Computed mean nearest-neighbour distance and surface energy in films with (11-20) faces that contain palladium

This table holds 19 films with (11-20) faces that contain palladium. The mean nearest-neighbour distance and surface energy shown for each were calculated with MACE-MPA-0 in MACE.

| crystal | crystal structure | film | mean nearest-neighbour distance (Å) | surface energy (J/m²) |
|---|---|---|---|---|
| CoPdO2(11-20) | R-3m | 7.2 Å | 1.921 | 0.915 |
| CoPdSeO(11-20) | R3m | 9.5 Å | 2.053 | 0.341 |
| PdPtBiSb(11-20) | P3m1 | 4.2 Å | 2.659 | 0.484 |
| Ag3Pd(11-20) | P-6m2 | 7.0 Å | 2.796 | 0.988 |
| Co2NiPd(11-20) | R-3m | 6.4 Å | 2.414 | 1.983 |
| PdRuSi4(11-20) | R-3m | 4.0 Å | 2.410 | 1.123 |
| SrPdAs(11-20) | P6_3/mmc | 8.5 Å | 2.683 | 0.863 |
| ScTaPd2Sn2(11-20) | R3m | 8.9 Å | 2.659 | 1.220 |
| CoNiPd(11-20) | P3m1 | 5.3 Å | 2.422 | 1.787 |
| InPdSn(11-20) | P3m1 | 5.1 Å | 2.697 | 0.563 |
| Rb4PdPtC4(11-20) | P-3m1 | 8.0 Å | 2.110 | 0.371 |
| Cs2PdC2(11-20) | P-3m1 | 5.7 Å | 2.204 | 0.127 |
| PdTe(11-20) | NiAs type | 8.4 Å | 2.710 | 0.411 |
| Pd2BiSb(11-20) | P-6m2 | 6.3 Å | 2.716 | 0.702 |
| Co2Pd(11-20) | CdI2 type | 5.3 Å | 2.420 | 1.810 |
| NiPdBi2(11-20) | P-3m1 | 8.5 Å | 2.670 | 0.674 |
| PdSb(11-20) | NiAs type | 12.3 Å | 2.712 | 0.699 |
| FePd(11-20) | WC type | 8.2 Å | 2.539 | 1.663 |
| CoPd(11-20) | R-3m | 8.0 Å | 2.511 | 1.655 |

The largest mean nearest-neighbour distance in the table belongs to Ag3Pd(11-20) (2.796 Å), the smallest to CoPdO2(11-20) (1.921 Å). I find no clear connection between mean nearest-neighbour distance and surface energy among these crystals.